### Calculated maximum atomic spin moment, density and Fermi velocity of crystals that contain iron

We report the maximum atomic spin moment, density and Fermi velocity of 19 crystals that contain iron, calculated at the PBEsol level with VASP.

```
crystal      structure  max. spin moment of an atom (μB)  density (g/cm³)  mean Fermi velocity (×10⁵ m/s)
FePt           WC type                             2.807             15.4                             4.1
Fe2PtPb          F-43m                             2.879             13.8                             4.2
Fe2PdPt         P4/mmm                             2.846             12.9                             4.3
Fe2NiPt           R-3m                             2.701             12.3                             3.5
FePd3             Cmmm                             3.145             11.1                             3.1
FePd2Rh        Heusler                             3.126             11.1                             2.6
FeCoPdRu          Pmmm                             2.441             10.8                             2.9
FeCoPdRh          Pmmm                             2.881             10.6                             3.1
Fe2Pd        CdI2 type                             2.723              9.5                             2.7
Fe2CoAg           Pmmm                             2.610              9.2                             3.4
FeCo2Ge        Heusler                             2.752              9.1                             2.5
FeCo            P4/nmm                             2.363              8.8                             3.7
NbFeCoSi         F-43m                             1.090              8.0                             2.6
Fe2N             P-3m1                             1.653              7.6                             2.5
Fe2Si           I4/mmm                             1.170              7.4                             2.9
TiFeSb    half-Heusler                             0.977              7.4                             1.9
VFe2Si         Heusler                             0.443              7.4                             1.6
CdFeSO             R3m                             3.261              6.4                             1.9
ZnFeO2           P-6m2                             3.581              5.6                             1.7
```

- The density and the Fermi velocity broadly rise together: where the density is higher, the Fermi velocity is mostly higher.
- An exception appears for FePd2Rh and FeCo, where FePd2Rh has the higher density (11.1 g/cm³ against 8.8 g/cm³) but a lower Fermi velocity (2.6 ×10⁵ m/s against 3.7 ×10⁵ m/s).
- FeCo2Ge and Fe2Si do not follow the tendency either, since FeCo2Ge has the higher density (9.1 g/cm³ vs. 7.4 g/cm³) while its Fermi velocity is lower than that of Fe2Si (2.5 ×10⁵ m/s vs. 2.9 ×10⁵ m/s).
- Fe2PdPt shows the highest Fermi velocity in the table, at 4.3 ×10⁵ m/s, while VFe2Si shows the lowest, at 1.6 ×10⁵ m/s.